For 8 point defects in crystals that contain zinc, the maximum gap near the Fermi level, defect formation energy and maximum shift of a host atom given here were obtained from PBE calculations carried out with the unnamed plane-wave code.

```
crystal     crystal structure                                      defect  max. gap near the Fermi level (eV)  defect formation energy (eV)  max. shift of a host atom (Å)
ZnRh2O4                spinel                Rh vacancy, cell of 55 atoms                                 0.4                         0.768                            0.2
MgZn3Cd2O6                 Cm            O interstitial, cell of 37 atoms                                 0.7                         0.820                            0.8
Zn3P2                P4_2/nmc            H interstitial, cell of 41 atoms                                 0.5                         1.108                            0.7
MgZn2O3                  P3m1            H interstitial, cell of 37 atoms                                 1.2                         1.217                            0.8
ZnSiO3                   C2/m            H interstitial, cell of 31 atoms                                 2.6                         1.883                            0.2
Zn2SeS                  P-4m2           Zn interstitial, cell of 33 atoms                                 1.0                         3.094                            0.1
MgZn3O4                 Pm-3m  O vacancy (next to 6 Zn), cell of 31 atoms                                 1.4                         3.846                            0.1
MgZnO2                  P-4m2                 O vacancy, cell of 31 atoms                                 2.0                         4.660                            0.2
```

- There is a general tendency for the defect formation energy to be higher in crystals whose maximum gap near the Fermi level is larger.
- This is not without exceptions. The H interstitial in ZnSiO3, whose maximum gap near the Fermi level of 2.6 eV is larger than that of the O vacancy in MgZn3O4 (1.4 eV), has a defect formation energy of 1.883 eV, which is lower than the 3.846 eV of the O vacancy in MgZn3O4.
- Among the entries, the H interstitial in ZnSiO3 has the largest maximum gap near the Fermi level at 2.6 eV, while the Rh vacancy in ZnRh2O4 has the smallest, at 0.4 eV.

Only neutral defects are treated, and the energies assume that atoms are exchanged with the pure elements.